## Computed defect formation energy and outward shift of the neighbours for gallium vacancies

This entry gives the calculated defect formation energy and outward shift of the neighbours for 9 gallium vacancies, obtained with r2SCAN in VASP.

| crystal | crystal structure | defect | defect formation energy (eV) | mean outward shift of neighbours (Å) |
|---|---|---|---|---|
| LuGa3 | Cu3Au type | Ga vacancy, cell of 31 atoms | 0.27 | -0.040 |
| Ga6Sb3As2P | Cm | Ga vacancy (site 6 of 6), cell of 23 atoms | 2.66 | -0.217 |
| Al3GaBiAs3 | R3m | Ga vacancy, cell of 31 atoms | 3.09 | -0.126 |
| Ga5InAs6 | Cm | Ga vacancy (site 4 of 5), cell of 23 atoms | 3.47 | -0.160 |
| Al3Ga5As8 | P3m1 | Ga vacancy (site 4 of 5), cell of 47 atoms | 3.79 | -0.174 |
| Sc3AlGaN5 | I4mm | Ga vacancy, cell of 49 atoms | 4.12 | 0.227 |
| Al2GaInP4 | R3m | Ga vacancy, cell of 31 atoms | 4.58 | 0.018 |
| Ga2B3N5 | Cm | Ga vacancy (site 2 of 2), cell of 29 atoms | 4.85 | 0.046 |
| Sc3GaN4 | P4/mmm | Ga vacancy, cell of 31 atoms | 4.98 | 0.182 |

The defect formation energy ranges from 0.27 eV for the Ga vacancy in LuGa3 to 4.98 eV for the Ga vacancy in Sc3GaN4. As a rule, the defect formation energy is higher where the outward shift of the neighbours is larger, with some exceptions. The Ga vacancy in LuGa3 runs against this trend. Its outward shift of the neighbours is larger than that of the Ga vacancy in Al3Ga5As8 (-0.040 Å against -0.174 Å), yet its defect formation energy is lower (0.27 eV against 3.79 eV). The mean defect formation energy is 4.65 eV for the 3 crystals that contain nitrogen and 2.98 eV for all other entries. The defects considered are neutral. Their energies take the pure elements as the reservoir for exchanged atoms.